Calculated values of lattice parameter b, density of states near the Fermi level and lattice parameter a follow for 6 crystals of space group Cmmm that contain carbon. Method: SCAN+rVV10. Program: VASP 6.6.1. Mean atomic mass is not a calculated result. It follows from the formula.

| crystal | b (Å) | mean atomic mass (u) | DOS within 0.2 eV of the Fermi level (states/eV per atom) | a (Å) |
|---|---|---|---|---|
| V4C3 | 8.200 | 34.26 | 0.6 | 5.76 |
| W4C3 | 8.600 | 110.20 | 0.3 | 6.03 |
| Mo4C3 | 8.549 | 59.98 | 0.4 | 6.03 |
| Ti4C3 | 8.580 | 32.50 | 0.4 | 6.11 |
| Zr3TaC4 | 9.254 | 62.83 | 0.2 | 6.55 |
| Zr3NbC4 | 9.269 | 51.83 | 0.2 | 6.56 |

On the whole, the density of states near the Fermi level is lower where the lattice parameter b is larger.